## Computed mean nearest-neighbour distance and band gap of films that contain cadmium

We calculated mean nearest-neighbour distance and band gap for 14 films that contain cadmium. The method was PBE. The program was VASP. The results are listed below.

| crystal | crystal structure | film | mean nearest-neighbour distance (Å) | band gap (eV) |
|---|---|---|---|---|
| CdAuSb(110) | half-Heusler | 7.1 Å | 2.804 | 0.00 |
| Cd3TeSeS(010) | Imm2 | 6.6 Å | 2.621 | 1.22 |
| CdAg2Sn(010) | P2_1/m | 4.8 Å | 2.967 | 0.00 |
| CdSiN2(11-20) | R3m | 9.5 Å | 1.832 | 0.33 |
| CdSe(001) | rock salt | 11.5 Å | 2.788 | 0.00 |
| CdS(110) | zinc blende | 6.3 Å | 2.510 | 1.76 |
| Mg5CdO6(100) | C2/m | 4.6 Å | 2.035 | 0.00 |
| MgCd2O3(10-10) | P-3m1 | 8.4 Å | 2.143 | 0.00 |
| Mg3CdO4(010) | C2/m | 6.2 Å | 2.032 | 0.96 |
| Cd2SeS(11-20) | – | 8 Å, Se at the surface | 2.562 | 1.78 |
| MgCd3(111) | – | 10 Å, Cd at the surface | 3.143 | 0.00 |
| Zn3Cd2Te3Se2(11-20) | R3m | 6.6 Å | 2.577 | 1.56 |
| CdTe(11-20) | wurtzite | 11.7 Å | 2.823 | 1.41 |
| Sr3Cd3Ge3Te8S4(100) | – | 13 Å, S at the surface | 2.653 | 0.80 |

The mean nearest-neighbour distances and the band gaps in this table are not clearly related.